## Table of maximum atomic spin moment and band gap on the k-point mesh for crystals that contain potassium

For 9 crystals that contain potassium, we report the maximum atomic spin moment and band gap on the k-point mesh as obtained from calculations with r2SCAN, run in VASP. The geometries come from an earlier relaxation with PBE+U and were kept as they were for the present calculations. Zero stands for any gap under 0.1 eV.

| crystal | max. spin moment of an atom (μB) | gap on the k-point mesh (eV) |
|---|---|---|
| K2NaCr8O17 (Cm) | 2.63 | 0.0 |
| KCoAg2O3 (Pnma) | 2.80 | 0.8 |
| Rb2KMnF6 (I4/mmm) | 3.73 | 0.9 |
| K3Na3MnO4 (P6_3mc) | 4.35 | 1.2 |
| CsKMnO3 (Cmcm) | 2.75 | 1.2 |
| K2Ni2Bi2O7 (P-3m1) | 1.86 | 1.4 |
| Rb2KNiO3 (P2_1/c) | 1.83 | 1.4 |
| K2NiSi2O6 (Fdd2) | 1.69 | 2.0 |
| K3VO3F2 (Fmm2) | 0.00 | 3.8 |

In general, the band gap on the k-point mesh runs against the maximum atomic spin moment: where the maximum atomic spin moment is larger, the band gap on the k-point mesh is usually smaller. One departure from this trend is K3Na3MnO4: its maximum atomic spin moment of 4.35 μB is larger than that of K2NaCr8O17 (2.63 μB), yet its band gap on the k-point mesh, 1.2 eV, is larger than the 0.0 eV of K2NaCr8O17.